Calculated with WC in SIESTA 5.4.2: mean nearest-neighbour distance, density and formation energy of 9 crystals that contain tantalum.

```
crystal    structure  mean nearest-neighbour distance (Å)  density (g/cm³)  formation energy (eV/atom)
TaMo2N3        P-62m                               2.1861           11.187                     -1.0064
TaSbSe5         I4mm                               2.4997            3.653                      0.1181
Hf3Ta5N8        Amm2                               2.2089           14.850                     -1.6932
Li2TaNbO6         R3                               1.9360            6.023                     -2.8540
Ta5Nb3N8        Amm2                               2.1968           12.748                     -1.4988
TaNbSb4         P2/m                               2.8595            9.299                     -0.2022
TaWCN             Cm                               2.1919           15.312                     -0.8259
Sr2TiTaO6     P4/mmm                               2.1281            6.638                     -3.3845
Ta3Pt5W2      P4/mmm                               2.7649           20.044                     -0.4615
```

- The mean nearest-neighbour distance ranges from 1.9360 Å for Li2TaNbO6 to 2.8595 Å for TaNbSb4.
- Mostly, the formation energy is higher in crystals whose mean nearest-neighbour distance is larger.
- Hf3Ta5N8 and TaMo2N3 go against this. Hf3Ta5N8 has the larger mean nearest-neighbour distance (2.2089 Å against 2.1861 Å), yet its formation energy is lower: -1.6932 eV/atom against -1.0064 eV/atom.